None of the numbers below were measured. The density, volume per atom and formation energy of these 10 crystals that contain tin were calculated with vdW-DF-cx in SIESTA 5.4.2. The mean atomic mass is simply worked out from the formula, not calculated like the other properties.

```
crystal,structure,mean atomic mass (u),density (g/cm³),volume per atom (Å³),formation energy (eV/atom)
CuAg5Sn2,Pmm2,105,9.8,17.775,0.0085
Ni3Cu3Sn2,Amm2,76,9.5,13.226,-0.0573
AlCu6Sn,Pmm2,66,8.3,13.163,-0.0781
WSnTe4,P-6m2,135,8.2,27.595,0.0378
SnPbTe2,P4/mmm,145,7.2,33.405,-0.3732
ZnCdSnO4,Pmma,51,6.5,13.162,-1.5520
PtSnS4,P2/m,74,6.1,20.077,-0.5576
LiSnBi,half-Heusler,112,5.8,31.865,-0.0905
Zn2Sn2As3P,C2,78,5.1,25.327,-0.1177
MnSnBr2O2,Pmm2,61,5.0,20.173,-1.2991
```

SnPbTe2 has the largest volume per atom in the table, at 33.405 Å³, and ZnCdSnO4 the smallest, at 13.162 Å³. The mean atomic mass generally follows the volume per atom. Crystals with a larger volume per atom mostly show a higher mean atomic mass, even if not all of them do.

MnSnBr2O2 and Ni3Cu3Sn2 go against this trend. MnSnBr2O2 has the larger volume per atom (20.173 Å³ against 13.226 Å³), yet its mean atomic mass is lower, at 61 u against 76 u. The 3 crystals that contain copper have a mean volume per atom of 14.721 Å³, compared with 24.515 Å³ for the rest.